Table of distance to the site's neighbours and change in volume per atom for point defects in crystals that contain magnesium

For 9 point defects in crystals that contain magnesium, the distance to the site's neighbours and change in volume per atom were calculated with r2SCAN using the unnamed plane-wave code, and the results are given below.

| crystal | crystal structure | defect | mean distance to neighbours (Å) | change in volume (%) |
|---|---|---|---|---|
| Mg2Si | antifluorite | Al-doped, cell of 48 atoms | 2.64 | -0.73 |
| Ba2MgGa7 | P-4m2 | 25% La | 3.48 | -2.51 |
| MgAl2O4 | Cmcm | S-doped, cell of 70 atoms | 2.20 | 2.53 |
| Mg2Pt | I4/mcm | Al-doped, cell of 24 atoms | 2.58 | -0.86 |
| MgZn2Te3 | Imm2 | In-doped, cell of 30 atoms | 2.94 | 2.71 |
| MgTiNi2Sb2 | I-42d | 12.5% Te | 2.84 | 0.27 |
| MgVO2 | C2/m | Y-doped, cell of 32 atoms | 2.26 | 3.18 |
| Mg2BiAsO6 | Cmcm | 8.33% P | 2.17 | 8.82 |
| Mg2AsI | P3m1 | Al-doped, −0.75% biaxial strain in the (0001) plane, cell of 36 atoms | 2.42 | 0.59 |

The distance to the site's neighbours ranges from 2.17 Å for Mg2BiAsO6 with 8.33% P to 3.48 Å for Ba2MgGa7 with 25% La. Crystals with a larger change in volume per atom mostly have a smaller distance to the site's neighbours, though not without exception. Against this tendency, In-doped MgZn2Te3 combines a larger change in volume per atom than Al-doped Mg2Pt (2.71 % against -0.86 %) with a distance to the site's neighbours that is larger (2.94 Å against 2.58 Å).